# Calculated band gaps for crystals that contain iodine

For 8 crystals that contain iodine we computed the band gaps with MS2 in GPAW 26.7.0, and the results are collected in the table. The crystal structures were relaxed beforehand with PBEsol, a different method from the one used for these values. We list the mean atomic mass as well, but it is fixed by the formula and not computed in these runs.

<table>
<tr><th>crystal</th><th>structure</th><th>band gap (eV)</th><th>mean atomic mass (u)</th></tr>
<tr><td>CsSrI3</td><td>cubic perovskite</td><td>4.442</td><td>120</td></tr>
<tr><td>Rb2AgSbI6</td><td>P4/mmm</td><td>0.000</td><td>116</td></tr>
<tr><td>Cs3NaI4</td><td>Pm-3m</td><td>3.733</td><td>116</td></tr>
<tr><td>Cs2SnI3Br3</td><td>Fmm2</td><td>0.735</td><td>112</td></tr>
<tr><td>KI</td><td>rock salt</td><td>4.756</td><td>83</td></tr>
<tr><td>Ni2AsI</td><td>R3m</td><td>0.000</td><td>80</td></tr>
<tr><td>Sr2IN</td><td>R-3m</td><td>2.067</td><td>79</td></tr>
<tr><td>K4ICl3</td><td>Pm-3m</td><td>5.316</td><td>49</td></tr>
</table>

Knowing the band gap of a crystal in this table tells you little about its mean atomic mass.